Table of mean nearest-neighbour distance and surface energy, films with (11-20) faces that contain carbon

This table holds calculated mean nearest-neighbour distance and surface energy for 17 films with (11-20) faces that contain carbon. The calculations used PET-MAD-S 1.6 as implemented in UPET.

| crystal | crystal structure | film | mean nearest-neighbour distance (Å) | surface energy (J/m²) |
|---|---|---|---|---|
| WC(11-20) | WC type | 7.3 Å | 2.1187 | 4.0 |
| Zr3NbC4(11-20) | R-3m | 4.9 Å | 2.2392 | 3.5 |
| Hf2Ti2CN3(11-20) | R-3m | 4.7 Å | 2.1243 | 3.4 |
| WMoC(11-20) | P3m1 | 6.1 Å | 2.0582 | 3.3 |
| Ti2GaC(11-20) | P6_3/mmc | 6.1 Å | 2.1925 | 2.5 |
| NbSi3C4(11-20) | R3m | 6.3 Å | 1.8440 | 2.5 |
| TaMoCN(11-20) | P3m1 | 8.8 Å | 2.0885 | 2.4 |
| NbSiC2(11-20) | R3m | 6.4 Å | 1.8855 | 2.1 |
| Al4C3(11-20) | R-3m | 6.7 Å | 1.9443 | 1.9 |
| SiC2(11-20) | P-3m1 | 7.3 Å | 1.5883 | 1.9 |
| Si9C(11-20) | R3m | 5.5 Å | 2.1977 | 1.3 |
| ZrSiC2(11-20) | P6_3mc | 8.2 Å | 1.9214 | 1.1 |
| SrHfB2C2(11-20) | P-3m1 | 7.4 Å | 1.9749 | 1.0 |
| Si6GeC(11-20) | P3m1 | 7.4 Å | 2.1526 | 1.0 |
| GeSn2C(11-20) | R3m | 5.8 Å | 2.1888 | 0.6 |
| Ba2Li2CS(11-20) | P-6m2 | 4.1 Å | 2.3981 | 0.4 |
| Al2TeC(11-20) | R3m | 16.3 Å | 2.1008 | 0.2 |

Range of the surface energy: from 0.2 J/m² for Al2TeC(11-20) to 4.0 J/m² for WC(11-20). In this set, the surface energy is no guide to the mean nearest-neighbour distance.